Crystals of space group Cm compared by density and volume per atom

UPET calculations at the PET-MAD-S 1.6+D3(BJ) level gave the density and volume per atom of the 12 crystals of space group Cm listed here. The column for mean atomic mass is derived from the formula alone.

```
crystal	density (g/cm³)	mean atomic mass (u)	volume per atom (Å³)
As4P3Br3	4.038	63.23	26.00
AlIn2As2P	4.809	72.91	25.17
Cd4SeS3	5.033	78.10	25.77
Cd5HgS6	5.261	79.58	25.12
Sc3AlInN5	5.291	34.67	10.88
MgGe2SnN4	5.431	43.04	13.16
GaIn3Te2Se2	5.440	103.42	31.57
GaIn4Sb4P	5.581	104.70	31.15
BiSb3Te4Se2	6.568	124.26	31.42
BiSb3Te6	6.656	133.99	33.42
Bi2Sb2Te5Se	6.941	137.85	32.98
W3MoS6O2	7.247	72.65	16.65
```

As a rule, a larger volume per atom goes with a higher mean atomic mass in this table. One exception: As4P3Br3 has a larger volume per atom than Cd5HgS6 (26.00 Å³ against 25.12 Å³), while its mean atomic mass is lower (63.23 u against 79.58 u). Mean volume per atom: 32.35 Å³ for the 4 crystals that contain tellurium, 21.74 Å³ for the rest.